## Computed longitudinal speed of sound, elastic constant C11 and volume per atom in crystals of space group P-4m2

For 12 crystals of space group P-4m2 I calculated the longitudinal speed of sound, elastic constant C11 and volume per atom with PET-OMat-S, using UPET. The results are in the table.

```
crystal,longitudinal speed of sound (km/s),C11 (GPa),volume per atom (Å³)
FeNi3Pt4,4.5,270.14,13.30
Zr8N5,6.4,305.86,15.02
Si7C,8.7,187.30,17.57
MnFeNi3Ir3,4.7,256.96,12.55
Zr2HfWO8,6.1,377.82,11.15
Zr3WO8,6.6,371.90,11.23
Y2O3,6.3,181.04,15.86
GaInAs2,4.2,96.50,26.69
GePb2C,3.1,71.01,26.05
HgCdSe2,3.1,66.14,30.37
In2SbP,3.9,84.32,31.28
GaInSb2,3.5,71.12,33.22
```

In terms of elastic constant C11, Zr2HfWO8 was at the top with 377.82 GPa and HgCdSe2 at the bottom with 66.14 GPa. The volume per atom and the elastic constant C11 tended to move in opposite directions: where the volume per atom was larger, the elastic constant C11 was mostly lower. This did not hold for Zr8N5 compared with MnFeNi3Ir3. With a larger volume per atom of 15.02 Å³ against 12.55 Å³, Zr8N5 still had a higher elastic constant C11, 305.86 GPa against 256.96 GPa.